Computed gap between filled and empty levels and distance to the site's neighbours for tungsten-doped crystals

Below are 7 tungsten-doped crystals. The gap between filled and empty levels and distance to the site's neighbours in the table come from r2SCAN calculations run in the unnamed code.

```
crystal    crystal structure                     defect  gap between filled and empty levels (eV)  mean distance to neighbours (Å)
KNbO3                   Amm2  W-doped, cell of 30 atoms                                       0.0                            1.939
ZnTe             zinc blende  W-doped, cell of 32 atoms                                       0.8                            2.636
LiNbO2              P6_3/mmc  W-doped, cell of 32 atoms                                       0.0                            2.114
SiN2                    Pa-3  W-doped, cell of 48 atoms                                       0.7                            2.039
AgMo2BiO8                I-4  W-doped, cell of 24 atoms                                       2.4                            1.791
YVO4                  I4_1/a  W-doped, cell of 24 atoms                                       0.0                            1.789
LaVO4                 P2_1/c  W-doped, cell of 24 atoms                                       0.6                            1.805
```

A close match in distance to the site's neighbours does not mean a close gap between filled and empty levels. W-doped AgMo2BiO8 and W-doped LaVO4 have 1.791 Å and 1.805 Å, but 2.4 eV and 0.6 eV. There is no clear trend between the distance to the site's neighbours and the gap between filled and empty levels here.